**Bulk modulus, Fermi velocity and maximum zone-centre phonon frequency without LO shift for a set of crystals that contain copper**

Here you will find 8 crystals that contain copper with their bulk modulus, Fermi velocity and maximum zone-centre phonon frequency without LO shift, each value calculated using PBEsol as implemented in VASP.

```
crystal                bulk modulus (GPa)  mean Fermi velocity (×10⁵ m/s)  max. phonon at Γ, no LO shift (cm⁻¹)
LuTlCu2 (Heusler)                   100.1                           8.050                                 155.7
LiCuBi (half-Heusler)                48.3                           7.471                                 305.4
TiAlCuIr (F-43m)                    195.2                           2.727                                 306.1
AlNiCuRh (Pmm2)                     195.2                           2.741                                 315.3
AlCuAg (half-Heusler)               100.2                          11.410                                 243.8
Co2CuAg (P-6m2)                     171.2                           3.087                                 265.3
AlCuRu2 (Pmm2)                      228.2                           2.837                                 354.6
CoCu3 (Cu3Au type)                  176.4                           2.279                                 264.7
```

At 11.410 ×10⁵ m/s, AlCuAg tops the table in Fermi velocity, while CoCu3 sits at the bottom with 2.279 ×10⁵ m/s. The bulk modulus mostly runs against the Fermi velocity. Crystals whose Fermi velocity is higher generally show a lower bulk modulus. The trend does not hold for AlCuRu2 compared with CoCu3. Although AlCuRu2 has the higher Fermi velocity, 2.837 ×10⁵ m/s against 2.279 ×10⁵ m/s, its bulk modulus of 228.2 GPa is higher than the 176.4 GPa of CoCu3.